Here are 11 crystals of four elements together with their volume per atom and formation energy. These values are calculated, not measured: the method is PBE, and the program is the unnamed code.

```json
[
  {"crystal": "Cd2Sn2AsP3", "structure": "Pc", "volume per atom (Å³)": 27.1, "formation energy (eV/atom)": -0.0978},
  {"crystal": "Na8Li3InPb4", "structure": "P-6m2", "volume per atom (Å³)": 29.8, "formation energy (eV/atom)": -0.1361},
  {"crystal": "GaInSbAs", "structure": "Cm", "volume per atom (Å³)": 29.8, "formation energy (eV/atom)": -0.1801},
  {"crystal": "FeAuSO", "structure": "Cmme", "volume per atom (Å³)": 15.5, "formation energy (eV/atom)": -0.1823},
  {"crystal": "La2Ga5In5Ni", "structure": "I-4m2", "volume per atom (Å³)": 23.8, "formation energy (eV/atom)": -0.2893},
  {"crystal": "TiTaNb5Ru7", "structure": "Amm2", "volume per atom (Å³)": 15.8, "formation energy (eV/atom)": -0.3046},
  {"crystal": "Ga6SbAs3P2", "structure": "Cm", "volume per atom (Å³)": 23.7, "formation energy (eV/atom)": -0.3156},
  {"crystal": "Al3GaIn2P6", "structure": "P3m1", "volume per atom (Å³)": 22.6, "formation energy (eV/atom)": -0.4350},
  {"crystal": "LaTaP2Cl2", "structure": "R-3m", "volume per atom (Å³)": 23.2, "formation energy (eV/atom)": -0.6925},
  {"crystal": "YNbSe2O2", "structure": "P-4m2", "volume per atom (Å³)": 19.2, "formation energy (eV/atom)": -1.3196},
  {"crystal": "Na2TiMoO6", "structure": "P4/mmm", "volume per atom (Å³)": 11.7, "formation energy (eV/atom)": -2.2461}
]
```

Reading down the formation energy column, Cd2Sn2AsP3 has the highest value at -0.0978 eV/atom, and Na2TiMoO6 has the lowest at -2.2461 eV/atom. There is a clear tendency here: where the volume per atom is larger, the formation energy is usually higher too. A departure from this is found for LaTaP2Cl2 and FeAuSO. Although the volume per atom of LaTaP2Cl2 is larger (23.2 Å³ versus 15.5 Å³), its formation energy is lower (-0.6925 eV/atom versus -0.1823 eV/atom). Among the crystals, 3 contain oxygen. Their formation energy averages -1.2493 eV/atom, and that of the other crystals averages -0.3064 eV/atom.